Listed below are the band gap and formation energy of 9 crystals that contain bromine, as calculated with PBE using Quantum ESPRESSO 7.5. Unlike the other columns, the mean atomic mass is not obtained from the calculations but from the formula of each crystal.

```
crystal,structure,mean atomic mass (u),band gap (eV),formation energy (eV/atom)
CsRbTeBr6,F-43m,91.7,2.11,-1.18
Ta2PBrN2,Pc,83.5,0.00,-0.65
WMoBr2N2,P-6m2,77.9,0.00,0.36
MoSnBr2N2,P-6m2,67.1,0.00,0.04
Cs2Ca2BrCl5,I4/mmm,60.3,4.97,-2.30
KBr,rock salt,59.5,4.34,-1.84
Li4AgBr5,I4/mmm,53.5,1.62,-1.37
K3BrCl2,Immm,44.7,4.62,-1.95
Na12I2BrClO4,I4/mmm,35.5,1.96,-1.36
```

The formation energies and band gaps in the table are broadly anticorrelated: crystals with a higher formation energy mostly show a smaller band gap. This trend is not followed by CsRbTeBr6 and Li4AgBr5. For CsRbTeBr6, the formation energy is -1.18 eV/atom and the band gap is 2.11 eV, while for Li4AgBr5 they are -1.37 eV/atom and 1.62 eV. Thus the formation energy of CsRbTeBr6 is higher, but its band gap is larger.

The highest formation energy in the table is found for WMoBr2N2, at 0.36 eV/atom, and the lowest for Cs2Ca2BrCl5, at -2.30 eV/atom. A mean formation energy of -0.08 eV/atom is obtained for the 3 crystals that contain nitrogen, compared with -1.67 eV/atom for the rest.